Results for point defects in crystals that contain tantalum, defect formation energy, maximum shift of a host atom and outward shift of the neighbours

The table below lists defect formation energy, maximum shift of a host atom and outward shift of the neighbours for 7 point defects in crystals that contain tantalum, all calculated with PET-OMAD-S in UPET 0.3.1.

| crystal | crystal structure | defect | defect formation energy (eV) | max. shift of a host atom (Å) | mean outward shift of neighbours (Å) |
|---|---|---|---|---|---|
| TaNbAl6 | Cmmm | Nb-on-Ta antisite, −0.75% biaxial strain in the (010) plane, cell of 32 atoms | -0.42 | 0.00 | 0.002 |
| TaN | NiAs type | Ta vacancy, cell of 35 atoms | -0.38 | 0.14 | 0.053 |
| Ti2TaWN2 | P4mm | W-on-Ti antisite (site 1 of 2), cell of 24 atoms | 0.29 | 0.05 | 0.007 |
| Ta2Be | I4/mcm | Be vacancy, cell of 23 atoms | 1.62 | 0.14 | -0.003 |
| Ta2NbAl9 | C2/m | Ta vacancy, cell of 23 atoms | 1.94 | 0.15 | -0.028 |
| Ta7Nb9 | Pm-3m | Nb vacancy (next to 1 Nb and 7 Ta), cell of 31 atoms | 2.82 | 0.08 | -0.079 |
| Zr2TaC | P6_3/mmc | Zr vacancy, cell of 31 atoms | 4.93 | 0.15 | 0.118 |

The Zr vacancy in Zr2TaC has the largest outward shift of the neighbours here (0.118 Å), and the Nb vacancy in Ta7Nb9 the smallest (-0.079 Å). In this table, maximum shift of a host atom and outward shift of the neighbours don't appear to be related in any clear way. If you take the 3 crystals that contain niobium, their outward shift of the neighbours averages -0.035 Å, while the rest come to 0.044 Å. Defect energies are for the neutral state, taking the pure elements as the source and sink of atoms.